The shear modulus and lattice parameter a shown here for 14 crystals of space group Imm2 were obtained by calculation, with LDA as the method and CP2K as the program.

```
crystal	shear modulus (GPa)	a (Å)
Al3PN2	85	3.28
Si5Ge	65	3.83
Al3AsP2	47	3.89
In4BAsP4	31	3.92
Si2Ge3Sn	53	4.00
AlGa2SbAs2	40	4.09
Al3SbAs2	39	4.10
Ga3Sb2P	40	4.13
ZnCd2Se3	20	4.14
Al3Sb2As	35	4.21
AlGa4Sb5	34	4.30
Al2InSb3	29	4.40
In3Sb2P	26	4.42
ZnHg2Te3	18	4.46
```

- The highest shear modulus in the table belongs to Al3PN2, at 85 GPa, and the lowest to ZnHg2Te3, at 18 GPa.
- If we compare the lattice parameter a with the shear modulus, the one generally rises as the other falls, though not in every case.
- The tendency does not always hold. For Ga3Sb2P the lattice parameter a is 4.13 Å, for In4BAsP4 it is 3.92 Å. The shear modulus of Ga3Sb2P is 40 GPa, which is higher than the 31 GPa of In4BAsP4.